The data cover 6 crystals of space group Cmc2_1. For each one the table gives the lattice parameter b, lattice parameter a and Debye temperature. We calculated them with r2SCAN, using VASP.

| crystal | b (Å) | a (Å) | elastic Debye temperature (K) |
|---|---|---|---|
| Al2O3 | 5.51 | 9.6739 | 609 |
| Si3GeC2 | 5.77 | 10.0370 | 812 |
| Si3Ge2C | 6.26 | 10.8689 | 606 |
| Al3As2N | 6.34 | 11.1727 | 501 |
| Ga3As2N | 6.41 | 11.1988 | 412 |
| CdHg2Se3 | 7.56 | 13.0901 | 151 |

Si3GeC2 has the highest Debye temperature in the table, 812 K. CdHg2Se3 has the lowest Debye temperature, 151 K. Crystals with a larger lattice parameter b mostly have a lower Debye temperature. There are exceptions. Si3GeC2 is an exception. Its lattice parameter b is larger than that of Al2O3 (5.77 Å against 5.51 Å). Yet its Debye temperature is higher: 812 K against 609 K.